The band gap, electron affinity and ionisation energy shown below were computed for 15 films that contain lithium using LAK in VASP. All calculations start from crystal structures that were first relaxed with PBEsol.

\begin{tabular}{lrrrrr}
\hline
crystal & crystal structure & film & band gap (eV) & electron affinity (eV) & ionisation energy (eV) \\
\hline
Li4NF(001) & I4\_1/a & 7.4 Å & 0.9 & 1.669 & 2.57 \\
LiBeBO3(010) & P-1 & 11.9 Å & 5.2 & 1.254 & 6.46 \\
LiI(001) & rock salt & 8.9 Å & 5.1 & 1.171 & 6.30 \\
LiAlO2(001) & P4\_12\_12 & 7.8 Å & 4.3 & 2.325 & 6.67 \\
Li3ICl2(100) & I4/mmm & 3.9 Å & 3.9 & 1.773 & 5.66 \\
LiCl(001) & rock salt & 15.4 Å & 6.8 & 0.742 & 7.54 \\
LiNbO3(001) & C2/c & 19.6 Å & 3.0 & 3.547 & 6.57 \\
Li4PCl(11-20) & R-3m & 10.5 Å & 1.6 & 2.622 & 4.26 \\
LiAg2BrCl2(11-20) & P3m1 & 5.8 Å & 2.6 & 4.026 & 6.67 \\
LiInTe2(11-20) & P3m1 & 9.0 Å & 1.7 & 4.125 & 5.78 \\
Li2ZrF6(10-10) & P-31m & 12.9 Å & 7.5 & 1.865 & 9.36 \\
LiCuO2(100) & C2/m & 12.5 Å & 0.7 & 5.688 & 6.43 \\
LiCoO2(11-20) & R-3m & 5.6 Å & 0.6 & 4.265 & 4.87 \\
LiH(110) & rock salt & 9.9 Å & 3.7 & 0.881 & 4.59 \\
LiGaO2(100) & Pna2\_1 & 13.5 Å & 2.6 & 3.441 & 6.01 \\
\hline
\end{tabular}

The band gap ranges from 0.6 eV for LiCoO2(11-20) to 7.5 eV for Li2ZrF6(10-10). The band gap and the electron affinity broadly move in opposite directions: where the band gap is larger, the electron affinity is usually smaller. An example of an exception is provided by LiNbO3(001) and Li4NF(001). The band gap is larger for LiNbO3(001) (3.0 eV) than for Li4NF(001) (0.9 eV), but the electron affinity is larger for LiNbO3(001), at 3.547 eV against 1.669 eV.